# Exercise on crystals of space group I4/mcm that contain oxygen: maximum zone-centre phonon frequency without LO shift and volume per atom

The table below lists the maximum zone-centre phonon frequency without LO shift and volume per atom of 10 crystals of space group I4/mcm that contain oxygen, all calculated with MACE-MPA-0 in MACE.

| crystal | max. phonon at Γ, no LO shift (cm⁻¹) | volume per atom (Å³) |
|---|---|---|
| Ba4NaBi3O | 280.5 | 36.95 |
| SrZrO3 | 762.6 | 14.42 |
| SrCu2P2O6 | 984.2 | 14.33 |
| SrAl2Cu2O6 | 926.4 | 14.14 |
| ZrZnO3 | 886.6 | 13.02 |
| YScO3 | 788.8 | 12.67 |
| MgHfO3 | 911.6 | 12.42 |
| LuGaO3 | 763.0 | 10.95 |
| MnCdO3 | 515.9 | 10.90 |
| YAlO3 | 771.5 | 10.33 |

For these crystals, the volume per atom and the maximum zone-centre phonon frequency without LO shift appear to vary independently of each other.